The following table covers 9 crystals that contain oxygen. The effective electron mass and static permittivity given there were calculated in the unnamed plane-wave code with PBEsol.

```
crystal     structure  electron mass (mₑ)  static relative permittivity
LiAgB2O4          I-4                 0.5                            13
SrBiIO2          Cmcm                 0.5                            14
Ac4BrCl3O4       I4mm                 0.5                            14
HfGeO4           C2/m                 0.5                            15
BaSr2O3          Cmcm                 0.7                            18
ZrO2             Pbcn                 1.5                            30
La2AlInO6         R-3                 0.7                            34
Ba2LaNbO6        C2/m                 0.8                            50
TiO2             Pbcn                 1.9                            68
```

Of the crystals in the table, TiO2 has the highest static permittivity, at 68, and LiAgB2O4 has the lowest static permittivity, at 13. Crystals with a larger effective electron mass tend, on the whole, to have a higher static permittivity as well. This does not hold for ZrO2 and La2AlInO6. The effective electron mass of ZrO2 is larger, at 1.5 mₑ against 0.7 mₑ, but its static permittivity is lower, at 30 against 34.